Computed density of states near the Fermi level and maximum shift of a host atom of point defects in crystals that contain aluminium

All values in the table come from PBE calculations in VASP 6.6.1, and they cover the density of states near the Fermi level and maximum shift of a host atom of 19 point defects in crystals that contain aluminium.

```json
[
  {"crystal": "AlGaSbP", "crystal structure": "R3m", "defect": "Ga-on-Al antisite, cell of 28 atoms", "DOS within 0.4 eV of the Fermi level (states/eV per atom)": 0.1, "max. shift of a host atom (Å)": 0.019},
  {"crystal": "AlGaIn2Sb4", "crystal structure": "P3m1", "defect": "Sb-on-Ga antisite, cell of 32 atoms", "DOS within 0.4 eV of the Fermi level (states/eV per atom)": 0.1, "max. shift of a host atom (Å)": 0.251},
  {"crystal": "TaNbAl6", "crystal structure": "P4/mmm", "defect": "Nb-on-Ta antisite, cell of 32 atoms", "DOS within 0.4 eV of the Fermi level (states/eV per atom)": 0.2, "max. shift of a host atom (Å)": 0.003},
  {"crystal": "MgAlAg2", "crystal structure": "Heusler", "defect": "Mg vacancy, cell of 31 atoms", "DOS within 0.4 eV of the Fermi level (states/eV per atom)": 0.3, "max. shift of a host atom (Å)": 0.167},
  {"crystal": "Hf6AlSiC4", "crystal structure": "P-6m2", "defect": "Si interstitial, cell of 37 atoms", "DOS within 0.4 eV of the Fermi level (states/eV per atom)": 0.3, "max. shift of a host atom (Å)": 0.477},
  {"crystal": "Hf4AlN3", "crystal structure": "P6_3/mmc", "defect": "N vacancy (site 2 of 2), cell of 47 atoms", "DOS within 0.4 eV of the Fermi level (states/eV per atom)": 0.3, "max. shift of a host atom (Å)": 0.049},
  {"crystal": "Al5W", "crystal structure": "P6_322", "defect": "Al-on-W antisite, cell of 36 atoms", "DOS within 0.4 eV of the Fermi level (states/eV per atom)": 0.3, "max. shift of a host atom (Å)": 0.070},
  {"crystal": "LiAlAg2", "crystal structure": "Heusler", "defect": "Ag vacancy, cell of 31 atoms", "DOS within 0.4 eV of the Fermi level (states/eV per atom)": 0.3, "max. shift of a host atom (Å)": 0.154},
  {"crystal": "Al5Mo", "crystal structure": "P6_322", "defect": "Al vacancy (site 3 of 3), cell of 35 atoms", "DOS within 0.4 eV of the Fermi level (states/eV per atom)": 0.3, "max. shift of a host atom (Å)": 0.137},
  {"crystal": "Sc3AlC", "crystal structure": "Pm-3m", "defect": "C-on-Al antisite, cell of 40 atoms", "DOS within 0.4 eV of the Fermi level (states/eV per atom)": 0.3, "max. shift of a host atom (Å)": 0.117},
  {"crystal": "Al2Rh", "crystal structure": "P4/mmm", "defect": "Al vacancy, cell of 23 atoms", "DOS within 0.4 eV of the Fermi level (states/eV per atom)": 0.4, "max. shift of a host atom (Å)": 0.132},
  {"crystal": "Zr2AlN", "crystal structure": "P6_3/mmc", "defect": "H interstitial, cell of 33 atoms", "DOS within 0.4 eV of the Fermi level (states/eV per atom)": 0.4, "max. shift of a host atom (Å)": 0.103},
  {"crystal": "Zr4AlGaC2", "crystal structure": "P-6m2", "defect": "Al-on-Ga antisite, cell of 32 atoms", "DOS within 0.4 eV of the Fermi level (states/eV per atom)": 0.4, "max. shift of a host atom (Å)": 0.087},
  {"crystal": "Al5Co", "crystal structure": "P2/m", "defect": "Al-on-Co antisite, +2% biaxial strain in the (001) plane, cell of 24 atoms", "DOS within 0.4 eV of the Fermi level (states/eV per atom)": 0.4, "max. shift of a host atom (Å)": 0.169},
  {"crystal": "MgAl2", "crystal structure": "Cmcm", "defect": "Al vacancy (next to 8 Al and 4 Mg), cell of 35 atoms", "DOS within 0.4 eV of the Fermi level (states/eV per atom)": 0.4, "max. shift of a host atom (Å)": 0.208},
  {"crystal": "Al6Co5Ru", "crystal structure": "P4/mmm", "defect": "O interstitial, cell of 25 atoms", "DOS within 0.4 eV of the Fermi level (states/eV per atom)": 0.5, "max. shift of a host atom (Å)": 0.390},
  {"crystal": "Al3Co", "crystal structure": "P4/mmm", "defect": "Co vacancy, cell of 31 atoms", "DOS within 0.4 eV of the Fermi level (states/eV per atom)": 0.5, "max. shift of a host atom (Å)": 0.130},
  {"crystal": "HfNbAlC", "crystal structure": "P-3m1", "defect": "Hf vacancy, cell of 31 atoms", "DOS within 0.4 eV of the Fermi level (states/eV per atom)": 0.5, "max. shift of a host atom (Å)": 0.086},
  {"crystal": "AlMo3", "crystal structure": "Pm-3n", "defect": "Al-on-Mo antisite, cell of 32 atoms", "DOS within 0.4 eV of the Fermi level (states/eV per atom)": 0.5, "max. shift of a host atom (Å)": 0.038}
]
```

No clear link shows up between the maximum shift of a host atom and the density of states near the Fermi level in this set. Of all the crystals here, the Si interstitial in Hf6AlSiC4 has the largest maximum shift of a host atom (0.477 Å) and the Nb-on-Ta antisite in TaNbAl6 the smallest (0.003 Å).